# Calculated electron–phonon coupling constant, c-axis phonon-limited resistivity at 300 K and density of crystals of two elements

For 9 crystals of two elements, the table reports the electron–phonon coupling constant, c-axis phonon-limited resistivity at 300 K and density. All entries come from r2SCAN calculations that we run in the unnamed plane-wave code.

```
crystal  structure  electron–phonon coupling λ  c-axis phonon-limited resistivity at 300 K (μΩ cm)  density (g/cm³)
Cu3Pd       I4/mmm                        0.11                                                 1.9            9.953
PtRh3       I4/mmm                        0.42                                                 6.8           14.832
CuPt       WC type                        0.19                                                 7.5           15.716
ScAg2       I4/mmm                        0.14                                                 9.6            7.782
InPd     CsCl type                        0.48                                                10.2           10.535
Ta2Si       I4/mcm                        0.40                                                27.0           13.483
CuRu3       P4/mmm                        0.88                                                35.3           11.589
Al5Ru       I4/mcm                        0.60                                                50.6            3.952
TaV         P4/mmm                        1.28                                                51.1           12.204
```

In this set, the c-axis phonon-limited resistivity at 300 K does not follow the density in any evident way. The density ranges from 3.952 g/cm³ for Al5Ru to 15.716 g/cm³ for CuPt.